# Films that contain gold compared by maximum atomic spin moment, density of states near the Fermi level and mean nearest-neighbour distance

The table lists the maximum atomic spin moment, density of states near the Fermi level and mean nearest-neighbour distance of 7 films that contain gold, calculated with PBEsol in VASP.

| crystal | crystal structure | film | max. spin moment of an atom (μB) | DOS within 0.2 eV of the Fermi level (states/eV per atom) | mean nearest-neighbour distance (Å) |
|---|---|---|---|---|---|
| MnAu2(001) | I4/mmm | 17.2 Å | 3.875 | 0.442 | 2.74 |
| Mn3AuPd2(010) | Cmmm | 6.0 Å | 4.138 | 0.603 | 2.68 |
| HfMnAu(001) | – | 12 Å, Mn at the surface | 4.095 | 0.734 | 2.77 |
| Mn2AlAu(110) | Pmmm | 6.7 Å | 3.453 | 0.854 | 2.64 |
| Ti3Au4Pd2(001) | – | 13 Å, Pd at the surface | 0.391 | 0.870 | 2.71 |
| VAu4(110) | I4/m | 9.1 Å | 1.934 | 0.893 | 2.74 |
| Ni2Au(111) | – | 7 Å, Ni at the surface | 0.688 | 2.172 | 2.59 |

Crystals with a higher density of states near the Fermi level mostly have a smaller maximum atomic spin moment. The tendency does not hold for Mn3AuPd2(010) and MnAu2(001). Although Mn3AuPd2(010) has the higher density of states near the Fermi level of the two (0.603 states/eV per atom, 0.442 states/eV per atom), its maximum atomic spin moment of 4.138 μB is larger than the 3.875 μB of MnAu2(001). The density of states near the Fermi level ranges from 0.442 states/eV per atom for MnAu2(001) to 2.172 states/eV per atom for Ni2Au(111).